## Computed Drude plasma energy and volume per atom for crystals that contain aluminium

For 8 crystals that contain aluminium, we calculated the Drude plasma energy and volume per atom with PBE, using GPAW 26.7.0. The results are collected in the table below.

```
crystal	structure	Drude plasma energy (eV)	volume per atom (Å³)
SrAl2Si2	P-3m1	1.64	22.84
AlCu2Mo	F-43m	3.88	13.87
AlCu2Ru	F-43m	4.63	13.02
NbAlC2	R-3m	4.75	10.53
TaAlWMo	F-43m	5.29	16.24
LuAl3	Cu3Au type	6.07	18.42
Li2AlAg	F-43m	7.48	15.76
Al2Au	antifluorite	7.58	18.62
```

The Drude plasma energy ranges from 1.64 eV for SrAl2Si2 to 7.58 eV for Al2Au. For these crystals, knowing the Drude plasma energy says little about the volume per atom.